**Results for films with (11-20) faces: mean nearest-neighbour distance and surface energy**

This table gives calculated values of the mean nearest-neighbour distance and surface energy for 18 films with (11-20) faces. All calculations were carried out with rigid-ion Morse in LAMMPS.

| crystal | crystal structure | film | mean nearest-neighbour distance (Å) | surface energy (J/m²) |
|---|---|---|---|---|
| ScZnAlO4(11-20) | R3m | 6.4 Å | 1.88 | 1.7 |
| Mg2ZnO3(11-20) | P-3m1 | 6.0 Å | 2.02 | 2.0 |
| MgSnO3(11-20) | R-3 | 10.5 Å | 1.99 | 1.9 |
| ZrZnO3(11-20) | R3c | 5.3 Å | 1.99 | 2.1 |
| MnZnO2(11-20) | P-6m2 | 3.6 Å | 2.03 | 1.0 |
| SrCaO2(11-20) | P-6m2 | 5.1 Å | 2.34 | 1.2 |
| Al2O3(11-20) | R3m | 9.0 Å | 1.76 | 2.5 |
| MgO(11-20) | P6_3/mmc | 8.8 Å | 2.01 | 1.2 |
| ScAlMgO4(11-20) | R3m | 8.2 Å | 1.90 | 1.6 |
| MgGeO3(11-20) | R-3 | 7.4 Å | 1.83 | 1.9 |
| MgZrO3(11-20) | R3c | 8.0 Å | 2.02 | 2.2 |
| MgSiO3(11-20) | R3c | 9.8 Å | 1.72 | 1.7 |
| ZnSiO3(11-20) | R3m | 11.0 Å | 1.74 | 0.3 |
| AlCuO2(11-20) | P6_3/mmc | 7.1 Å | 1.81 | 1.5 |
| MgTiO3(11-20) | R3c | 5.1 Å | 1.88 | 1.7 |
| CaSnO3(11-20) | R-3 | 11.0 Å | 2.05 | 1.7 |
| LiAlO2(11-20) | R-3m | 8.4 Å | 1.86 | 2.6 |
| Sc2O3(11-20) | R3m | 6.8 Å | 2.06 | 1.4 |

SrCaO2(11-20) has the largest mean nearest-neighbour distance in the table, at 2.34 Å, whereas the smallest mean nearest-neighbour distance belongs to MgSiO3(11-20), at 1.72 Å. In this table there is no clear relation between the mean nearest-neighbour distance and the surface energy.